### Crystals of two elements: computed densities of states near the Fermi level

We calculated densities of states near the Fermi level for 16 crystals of two elements with LDA+SOC in VASP, and the results are collected in the table below. Structural relaxation was done separately and earlier, with r2SCAN. Mean atomic mass is listed for reference only. It comes from the formula, not from the calculations.

```
crystal	DOS within 0.2 eV of the Fermi level (states/eV per atom)	mean atomic mass (u)
VRu (CsCl type)	1.7	76.0
Mn3Ge (P6_3/mmc)	1.5	59.4
AlRu5 (P-62m)	1.3	88.7
FeTe (NiAs type)	1.2	91.7
Rh2Ir (Immm)	1.1	132.7
MnPt3 (Cu3Au type)	0.9	160.0
TiTe (NiAs type)	0.8	87.7
MnAu3 (Cu3Au type)	0.7	161.5
FeNi (P4/mmm)	0.7	57.3
VO2 (P4_2/mnm)	0.7	27.6
Mo2N (P-31m)	0.7	68.6
AuSn4 (Ccce)	0.5	134.4
ZrTe (NiAs type)	0.4	109.4
AlAu5 (P-62m)	0.3	168.6
AlCu5 (P-62m)	0.3	57.5
AlAg5 (P-62m)	0.3	94.4
```

Knowing the mean atomic mass of a crystal here tells you little about its density of states near the Fermi level. Although Rh2Ir and AuSn4 nearly match in mean atomic mass, at 132.7 u and 134.4 u, they are well apart in density of states near the Fermi level, at 1.1 states/eV per atom and 0.5 states/eV per atom. Taking the 3 crystals that contain gold as one group, their mean density of states near the Fermi level is 0.5 states/eV per atom, while the rest of the table averages 0.9 states/eV per atom.